Listed in this table are 14 films with (110) faces, together with their ionisation energy, electron affinity and band gap. All values were calculated with AM05 using SIESTA 5.4.2.

| crystal | crystal structure | film | ionisation energy (eV) | electron affinity (eV) | band gap (eV) |
|---|---|---|---|---|---|
| NaHO(110) | P2_1/m | 9.4 Å | 4.130 | 0.8 | 3.29 |
| RbNaHI(110) | P4mm | 9.2 Å | 4.149 | 0.8 | 3.38 |
| YInP2(110) | – | 8 Å, Y at the surface | 4.265 | 3.7 | 0.52 |
| Sn(110) | diamond | 11.8 Å, H-capped | 4.384 | 4.1 | 0.26 |
| ZnSnSb2(110) | I-42d | 8.8 Å | 4.418 | 4.3 | 0.17 |
| ZrNF(110) | half-Heusler | 9.1 Å | 4.587 | 1.8 | 2.75 |
| CsI(110) | – | 11 Å, Cs at the surface | 4.801 | 0.9 | 3.89 |
| CsRbI2(110) | – | 11 Å, Rb at the surface | 4.926 | 1.2 | 3.69 |
| CsKI2(110) | – | 11 Å, K at the surface | 5.043 | 1.4 | 3.61 |
| GaAs(110) | zinc blende | 4.0 Å | 5.094 | 3.4 | 1.68 |
| InN(110) | zinc blende | 16.1 Å | 5.124 | 4.8 | 0.34 |
| CsTlI2(110) | – | 11 Å, Tl at the surface | 5.561 | 2.8 | 2.80 |
| HfO2(110) | I4_1/amd | 7.1 Å | 5.766 | 2.2 | 3.53 |
| NaBr(110) | rock salt | 4.2 Å | 6.013 | 1.6 | 4.39 |

The values of band gap lie between 0.17 eV, found for ZnSnSb2(110), and 4.39 eV, found for NaBr(110). As a rule, the band gap and the electron affinity move in opposite directions in this table, although individual crystals may depart from this. An exception is found in NaBr(110) and NaHO(110). The band gap of NaBr(110) is larger (4.39 eV against 3.29 eV), but its electron affinity, at 1.6 eV, is larger than that of NaHO(110), at 0.8 eV.